Values of density, volume per atom and formation energy for 7 crystals of space group P-6m2 that contain sulfur are given below. They were computed with GPAW using PBE. PBE generally overestimates volumes slightly, which makes densities slightly too low.

| crystal | density (g/cm³) | volume per atom (Å³) | formation energy (eV/atom) |
|---|---|---|---|
| CaY2SnS6 | 3.37 | 26.086 | −1.38 |
| Y2MgSnS6 | 3.46 | 24.605 | −1.30 |
| Y2MgSiS6 | 3.05 | 22.996 | −1.29 |
| Y2MgGeS6 | 3.27 | 23.694 | −1.25 |
| Y2ZnSnS6 | 3.80 | 24.232 | −1.13 |
| NaLiS2 | 1.97 | 19.777 | −0.86 |
| K2VCS | 2.49 | 23.109 | 0.18 |

Crystals with a larger volume per atom tend to have a lower formation energy. Y2ZnSnS6 and Y2MgSiS6 do not follow this tendency. The volume per atom of Y2ZnSnS6 is larger (24.232 Å³ vs. 22.996 Å³), yet its formation energy is higher than that of Y2MgSiS6 (−1.13 eV/atom vs. −1.29 eV/atom). Among the crystals listed, formation energy is highest for K2VCS and lowest for CaY2SnS6, with 0.18 eV/atom and −1.38 eV/atom respectively.